### Calculated maximum atomic spin moment and gap between filled and empty levels of point defects in crystals that contain tin

The table lists the maximum atomic spin moment and gap between filled and empty levels of 12 point defects in crystals that contain tin. All values were calculated with HSE06@PBE in GPAW. The geometries come from a prior relaxation with r2SCAN.

```
crystal     crystal structure                                      defect  max. spin moment of an atom (μB)  gap between filled and empty levels (eV)
Mg2Sn3O8               P6_3mc  Mg vacancy (4-fold site), cell of 25 atoms                              0.37                                      1.92
Si2GeSnO8                  Pm                                     6.25% N                              0.29                                      2.75
ZrSiGeSnO8                 Pm                                     6.25% N                              0.31                                      2.91
Si3SnO8                    C2  Si vacancy (site 1 of 2), cell of 23 atoms                              0.56                                      2.16
SnS2                    Fd-3m                   N-doped, cell of 24 atoms                              0.28                                      1.67
GeSn3O8                  Pmmm                   N-doped, cell of 24 atoms                              0.30                                      2.61
Cs2SnSe3                 C2/m                                    8.33% Sr                              0.13                                      0.59
Ge3SnO8                  Cmmm                   N-doped, cell of 24 atoms                              0.29                                      2.74
Si2Ge3SnN8                 Pm                                     6.25% C                              0.23                                      1.66
Sn2SeS3                  Imm2                   P-doped, cell of 24 atoms                              0.24                                      0.72
BaZr2SnO6                Pmm2                  Au-doped, cell of 40 atoms                              0.24                                      1.00
Rb2SnCl6                Fm-3m                  Bi-doped, cell of 36 atoms                              0.14                                      0.75
```

No crystal in the table exceeds the maximum atomic spin moment of the Si vacancy in Si3SnO8, which is 0.56 μB. None falls below that of Cs2SnSe3 with 8.33% Sr, which is 0.13 μB. The gap between filled and empty levels and the maximum atomic spin moment tend to rise together. This holds for most, though not necessarily all, entries. An exception appears with Si2GeSnO8 with 6.25% N and the Mg vacancy in Mg2Sn3O8. With 2.75 eV, Si2GeSnO8 with 6.25% N has the larger gap between filled and empty levels, while the Mg vacancy in Mg2Sn3O8 has 1.92 eV. The maximum atomic spin moment of Si2GeSnO8 with 6.25% N, 0.29 μB, is smaller than the 0.37 μB of the Mg vacancy in Mg2Sn3O8. The 7 crystals that contain oxygen have a mean maximum atomic spin moment of 0.34 μB. The others have a mean of 0.20 μB.